This section reports density, mean nearest-neighbour distance and formation energy of 9 crystals that contain nickel, computed with LDA in SIESTA 5.4.2.

| crystal | density (g/cm³) | mean nearest-neighbour distance (Å) | formation energy (eV/atom) |
|---|---|---|---|
| CoNi3Si3Ge (Pm) | 6.902 | 2.261 | −0.55 |
| Ni2PdRuSi4 (Pm) | 7.209 | 2.304 | −0.63 |
| NiPdSi2 (P2_1/m) | 7.081 | 2.310 | −0.58 |
| NiSi2 (fluorite) | 4.947 | 2.322 | −0.45 |
| Y2Ni3S2 (R-3m) | 6.275 | 2.339 | −0.99 |
| Fe2NiIr (P2/m) | 13.323 | 2.497 | 0.02 |
| Al4NiCuIr2 (Cmmm) | 10.168 | 2.505 | −0.70 |
| NiW (Pmm2) | 15.746 | 2.518 | 0.06 |
| Ni3Sn2Bi2 (C2/m) | 10.719 | 2.603 | 0.03 |

In general, the mean nearest-neighbour distance is larger where the density is higher. The relation is a tendency, not a rule. A counterexample is Ni2PdRuSi4 against Y2Ni3S2: its density is higher (7.209 g/cm³ against 6.275 g/cm³), but its mean nearest-neighbour distance of 2.304 Å is smaller than the 2.339 Å of Y2Ni3S2. At the upper end of the density range is NiW with 15.746 g/cm³. At the lower end is NiSi2 with 4.947 g/cm³. Averaged over the 4 crystals that contain silicon, the density is 6.535 g/cm³, against 11.246 g/cm³ for the remaining crystals. These calculations do not establish whether all of these crystals can be made. Some exist only on paper.